For 7 crystals of space group P6_3mc that contain arsenic, the lattice parameter a, density and formation energy below were calculated with PET-MAD-S 1.6 using UPET. Mean atomic masses follow from the formulas, not from the calculations.

| crystal | a (Å) | mean atomic mass (u) | density (g/cm³) | formation energy (eV/atom) |
|---|---|---|---|---|
| KSnAs | 4.148 | 78 | 4.1 | -0.51 |
| AlGa2As3 | 4.000 | 65 | 4.7 | -0.49 |
| RbSnAs | 4.185 | 93 | 4.6 | -0.49 |
| CsSnAs | 4.232 | 109 | 5.0 | -0.49 |
| Ga3As2P | 3.944 | 65 | 4.9 | -0.45 |
| MgAuAs | 4.297 | 99 | 8.5 | -0.39 |
| Al5AsC3 | 3.449 | 27 | 3.3 | -0.18 |

Mean atomic mass and lattice parameter a tend to rise together: a higher mean atomic mass mostly means a larger lattice parameter a. The tendency fails for CsSnAs compared with MgAuAs: mean atomic mass 109 u against 99 u, yet lattice parameter a 4.232 Å against 4.297 Å, so its lattice parameter a is smaller despite its higher mean atomic mass. The lattice parameter a is largest for MgAuAs and smallest for Al5AsC3, at 4.297 Å and 3.449 Å. In the series KSnAs 4.148 Å, RbSnAs 4.185 Å, CsSnAs 4.232 Å, one element moves down its group and the lattice parameter a rises at each step.